Each row of the table corresponds to one of 9 cadmium-doped crystals and gives its density of states near the Fermi level, distance to the site's neighbours and change in volume per atom. The values were calculated with PBEsol using VASP.

```
crystal  crystal structure                      defect  DOS within 0.4 eV of the Fermi level (states/eV per atom)  mean distance to neighbours (Å)  change in volume (%)
CaNi2          cubic Laves  Cd-doped, cell of 24 atoms                                                       0.80                           2.9021                 −1.60
MgHfB4                Pmmm  Cd-doped, cell of 24 atoms                                                       0.20                           2.5542                  1.42
CuAg                  R-3m  Cd-doped, cell of 32 atoms                                                       0.30                           2.8107                  1.70
Li2GaAu              F-43m  Cd-doped, cell of 32 atoms                                                       0.30                           2.7671                  1.83
Mg2Al5              I4/mmm  Cd-doped, cell of 35 atoms                                                       0.38                           2.9677                  0.01
Al2Pt         antifluorite  Cd-doped, cell of 24 atoms                                                       0.39                           2.6692                  1.51
Li                    R-3m  Cd-doped, cell of 48 atoms                                                       0.44                           2.9653                 −1.36
MgAl2Cu               Cmcm  Cd-doped, cell of 32 atoms                                                       0.28                           2.8882                  0.95
Li11Mg               P-6m2  Cd-doped, cell of 48 atoms                                                       0.44                           3.0067                 −1.24
```

Among the crystals listed, the highest density of states near the Fermi level belongs to Cd-doped CaNi2 (0.80 states/eV per atom) and the lowest density of states near the Fermi level to Cd-doped MgHfB4 (0.20 states/eV per atom). As a rule, though not without exceptions, the crystals whose change in volume per atom is larger are those whose density of states near the Fermi level is lower. One departure from this trend is Cd-doped Li2GaAu: its change in volume per atom of 1.83 % is larger than that of Cd-doped MgHfB4 (1.42 %), yet its density of states near the Fermi level, 0.30 states/eV per atom, is higher than the 0.20 states/eV per atom of Cd-doped MgHfB4. In addition, the data set shows Cd-doped Al2Pt with a larger change in volume per atom than Cd-doped MgAl2Cu (1.51 % and 0.95 %, respectively), and Cd-doped Al2Pt still ends up with a higher density of states near the Fermi level, 0.39 states/eV per atom as opposed to 0.28 states/eV per atom.